**Computed volume per atom, shear modulus and Debye temperature for a set of crystals that contain indium**

For 10 crystals that contain indium I computed the volume per atom, shear modulus and Debye temperature with r2SCAN in the unnamed plane-wave code. The table gives the results.

```
crystal	structure	volume per atom (Å³)	shear modulus (GPa)	elastic Debye temperature (K)
Y2Sc5InN8	P4/mmm	12.4	138	729.3
Sc2AlIn3N6	Cm	14.2	57	452.8
Y3Sc2InP6	P3m1	21.2	54	423.9
AlGa4InAs3P3	P1	22.4	47	376.0
GaIn3P4	Amm2	24.3	38	329.7
In5AsP3N	Imm2	23.8	35	296.1
GaInSbP	R3m	27.4	34	284.4
InCuTeS	P1	25.5	23	231.6
InSb	wurtzite	35.2	22	198.8
InAgTeSe	P1	25.0	19	187.9
```

The volume per atom ranges from 12.4 Å³ for Y2Sc5InN8 to 35.2 Å³ for InSb. The Debye temperature and the volume per atom tend to run against each other: a higher Debye temperature mostly comes with a smaller volume per atom. This does not hold for GaInSbP and InAgTeSe. With 284.4 K against 187.9 K, GaInSbP has the higher Debye temperature, yet its volume per atom is larger: 27.4 Å³ against 25.0 Å³. Split by whether they contain scandium, the crystals give mean volumes per atom of 15.9 Å³ (the 3 that do) and 26.2 Å³ (the rest).